## Table of formation energy and mean nearest-neighbour distance for crystals of space group C2/m

For 10 crystals of space group C2/m, the formation energy and mean nearest-neighbour distance were calculated with MACE-MPA-0+D3(BJ), using MACE, and are given in the following table. The mean atomic mass is determined by the formula alone and requires no calculation.

```
crystal      mean atomic mass (u)  formation energy (eV/atom)  mean nearest-neighbour distance (Å)
Al2O3                       20.39                     −3.2305                                 1.79
GeP                         51.80                     −0.0015                                 2.36
Zn2As2O7                    35.69                     −1.4725                                 1.77
In4Se3S                     91.03                     −0.5283                                 2.61
In2O3                       55.53                     −1.7388                                 2.11
CdSiO3                      37.70                     −2.2235                                 1.75
Ga2O3                       37.49                     −2.0909                                 1.88
Bi2Sb2Te3S3                114.05                     −0.2807                                 2.83
InSe                        96.90                     −0.5098                                 2.68
HfGe3O8                     43.70                     −2.3029                                 1.92
```

With respect to the formation energy, the extremes are GeP at −0.0015 eV/atom and Al2O3 at −3.2305 eV/atom. A higher formation energy goes, as a rule, with a larger mean nearest-neighbour distance.

Of Zn2As2O7 and HfGe3O8, it is Zn2As2O7 that has the higher formation energy (−1.4725 eV/atom, against −2.3029 eV/atom for HfGe3O8). Its mean nearest-neighbour distance, however, is smaller: 1.77 Å against 1.92 Å. Likewise, GeP has a higher formation energy than InSe, at −0.0015 eV/atom compared with −0.5098 eV/atom, but the mean nearest-neighbour distance of GeP (2.36 Å) is smaller than that of InSe (2.68 Å). Descending the group in the series Al2O3 −3.2305 eV/atom, Ga2O3 −2.0909 eV/atom, In2O3 −1.7388 eV/atom, the formation energy grows from each member to the next.